We use SIESTA with LDA to calculate the ionisation energy and minimum direct gap of 9 films with (11-20) faces that contain nitrogen. The table shows the results. Before these calculations, we relax the crystal structures with PBE.

```json
[
  {"crystal": "MgAl2N2(11-20)", "crystal structure": "R-3m", "film": "7.6 Å", "ionisation energy (eV)": 4.06, "minimum direct gap (eV)": 0.8},
  {"crystal": "CaCN2(11-20)", "crystal structure": "R-3m", "film": "7.4 Å", "ionisation energy (eV)": 4.77, "minimum direct gap (eV)": 3.5},
  {"crystal": "CaHfPN(11-20)", "crystal structure": "R3m", "film": "3.5 Å", "ionisation energy (eV)": 4.60, "minimum direct gap (eV)": 1.9},
  {"crystal": "In4AsP2N(11-20)", "crystal structure": "R3m", "film": "6.1 Å", "ionisation energy (eV)": 5.04, "minimum direct gap (eV)": 0.6},
  {"crystal": "Al2PN(11-20)", "crystal structure": "P3m1", "film": "5.2 Å", "ionisation energy (eV)": 5.48, "minimum direct gap (eV)": 1.5},
  {"crystal": "AlGaIn2N4(11-20)", "crystal structure": "P3m1", "film": "6.7 Å", "ionisation energy (eV)": 5.73, "minimum direct gap (eV)": 1.0},
  {"crystal": "Al2InN3(11-20)", "crystal structure": "P3m1", "film": "9.8 Å", "ionisation energy (eV)": 5.45, "minimum direct gap (eV)": 1.2},
  {"crystal": "AlBN2(11-20)", "crystal structure": "R3m", "film": "8.6 Å", "ionisation energy (eV)": 5.31, "minimum direct gap (eV)": 2.6},
  {"crystal": "AlGaAsN(11-20)", "crystal structure": "R3m", "film": "7.1 Å", "ionisation energy (eV)": 4.98, "minimum direct gap (eV)": 0.8}
]
```

In this table, the minimum direct gap and the ionisation energy show no clear relation. For the ionisation energy, we find a mean of 5.41 eV among the 3 crystals that contain indium and a mean of 4.87 eV among the others. The ionisation energy ranges from 4.06 eV for MgAl2N2(11-20) up to 5.73 eV for AlGaIn2N4(11-20).